## Calculated formation energies of crystals of space group P6_3/mmc

This table holds the formation energies that I calculated for 8 crystals of space group P6_3/mmc. The calculations were done with LDA in VASP 6.6.1. The column with the mean atomic mass comes from the formulas, not from the calculations.

```
crystal  formation energy (eV/atom)  mean atomic mass (u)
ScAuO2                        −2.52                 68.48
EuCuP                         −1.01                 82.16
BaGe3                         −0.42                 88.81
Pd2Ge                         −0.43                 95.16
TaPbS2                        −1.03                113.07
BaSn3                         −0.54                123.37
CoRe3                         −0.10                154.39
Tl3Pb                          0.01                205.08
```

The mean atomic mass and the formation energy tend to rise together: a higher mean atomic mass usually comes with a higher formation energy. TaPbS2 and BaGe3 are an exception. TaPbS2 has the higher mean atomic mass (113.07 u against 88.81 u). Yet its formation energy is lower, at −1.03 eV/atom against −0.42 eV/atom.